Calculations with PET-OMat-S in UPET gave the minimum optical phonon frequency, bulk modulus and elastic constant C44 of 12 crystals that contain gold, which are collected in the table.

| crystal | structure | min. optical phonon at Γ (cm⁻¹) | bulk modulus (GPa) | C44 (GPa) |
|---|---|---|---|---|
| Au5Bi | R32 | 42.3 | 110.77 | 26 |
| TiCu2Au | P4/mmm | 121.0 | 135.47 | 74 |
| InCu2Au | P4/mmm | 59.7 | 108.46 | 49 |
| Au5Pd3 | I4/mmm | 59.9 | 148.19 | 50 |
| CoAuSn2 | P-3m1 | 91.9 | 94.17 | 48 |
| AlInAu2O4 | R-3m | 44.0 | 135.87 | 23 |
| Ba2CuAuAs2 | P-6m2 | 56.7 | 51.86 | 26 |
| KEuAu2As2 | P-3m1 | 45.1 | 41.18 | 13 |
| BaTaAl4Au4 | P4mm | 26.2 | 80.96 | 3 |
| RbAl6Au4 | P-6m2 | 48.7 | 80.70 | 42 |
| Mn3Au2PtSb3 | P3m1 | 24.8 | 87.62 | 15 |
| CoAuSi4 | R-3m | 42.0 | 135.06 | 14 |

The highest minimum optical phonon frequency in the table is that of TiCu2Au, at 121.0 cm⁻¹, and the lowest is that of Mn3Au2PtSb3, at 24.8 cm⁻¹. In general, the minimum optical phonon frequency is higher where the elastic constant C44 is higher. Au5Bi and KEuAu2As2 do not follow the tendency. The elastic constant C44 is 26 GPa for Au5Bi and 13 GPa for KEuAu2As2, so higher for Au5Bi, while the minimum optical phonon frequency of Au5Bi (42.3 cm⁻¹) is lower than that of KEuAu2As2 (45.1 cm⁻¹). Averaged over the 3 crystals that contain copper, the minimum optical phonon frequency is 79.1 cm⁻¹, against 47.2 cm⁻¹ for the remaining crystals.